**Single layers that contain chlorine: minimum direct gap, electron affinity and ionisation energy**

r2SCAN calculations in VASP supplied the minimum direct gap, electron affinity and ionisation energy of the 10 single layers that contain chlorine in the following table.

```
crystal       minimum direct gap (eV)  electron affinity (eV)  ionisation energy (eV)
AlClO                             7.2                     1.3                   8.230
YCl3                              5.6                     3.1                   8.762
PbClF                             4.7                     3.6                   7.587
InCl3                             4.6                     4.0                   8.561
Mg2Br3Cl                          4.3                     2.8                   7.061
InCl                              3.3                     2.4                   5.607
HgCl2                             2.9                     5.1                   8.008
Zn3SiPb2Cl18                      1.8                     6.2                   8.072
Cd3SiPb2Cl18                      1.8                     6.2                   8.052
Hg3SiPb2Cl18                      1.7                     6.2                   7.849
```

On the whole, the minimum direct gap is smaller where the electron affinity is larger. PbClF and InCl do not fit the pattern. With 3.6 eV, PbClF has a larger electron affinity than InCl with 2.4 eV, yet the minimum direct gap of PbClF (4.7 eV) is larger than that of InCl (3.3 eV). For the 3 crystals that contain silicon, the mean minimum direct gap comes to 1.8 eV. The remaining crystals average 4.7 eV. AlClO shows the largest minimum direct gap in the table (7.2 eV), Hg3SiPb2Cl18 the smallest (1.7 eV).